# Table of computed change in volume per atom, density of states near the Fermi level and distance to the site's neighbours for point defects in crystals that contain cobalt

Below we give the change in volume per atom, density of states near the Fermi level and distance to the site's neighbours for 14 point defects in crystals that contain cobalt, as calculated with PBEsol in GPAW.

| crystal | crystal structure | defect | change in volume (%) | DOS within 0.4 eV of the Fermi level (states/eV per atom) | mean distance to neighbours (Å) |
|---|---|---|---|---|---|
| CoWSi4 | P4/mmm | Ni-doped, cell of 24 atoms | 0.3 | 0.3 | 2.315 |
| CoNiB2 | Amm2 | 25% Au | 7.0 | 0.4 | 2.328 |
| Al5Co2NiCu2 | P4mm | 20% Si | -1.2 | 0.4 | 2.616 |
| CoRuSi2 | P4/mmm | As-doped, cell of 32 atoms | 1.1 | 0.5 | 2.700 |
| La2In8Co | P4/mmm | 6.25% Pb | 0.7 | 0.5 | 3.324 |
| Al4Co3Ir | P4/mmm | 16.7% Mn | 0.7 | 0.5 | 2.465 |
| HfCo2Si2 | I4/mmm | 25% In | 8.3 | 0.6 | 2.450 |
| MnGaCo2 | Heusler | Cr-doped, cell of 32 atoms | 0.1 | 0.7 | 2.433 |
| NbFeCo3Cu3 | P-4m2 | 16.7% Zn | 2.3 | 0.9 | 2.605 |
| Ti2TaCo9 | P4/mmm | 11.1% Al | 3.3 | 1.0 | 2.600 |
| ZrCo2 | cubic Laves | 25% Mo | 9.2 | 1.1 | 2.442 |
| NbCo3 | Cu3Au type | Zr-doped, cell of 32 atoms | 0.8 | 1.1 | 2.581 |
| CoNiPd | P-3m1 | 25% Zn | 1.5 | 1.2 | 2.592 |
| Nb2Co7Mo4 | R3m | 25% Fe | -2.2 | 1.3 | 2.556 |

In this set, the distance to the site's neighbours does not follow the change in volume per atom in any evident way. The table spans distance to the site's neighbours values between 2.315 Å, for Ni-doped CoWSi4, and 3.324 Å, for La2In8Co with 6.25% Pb.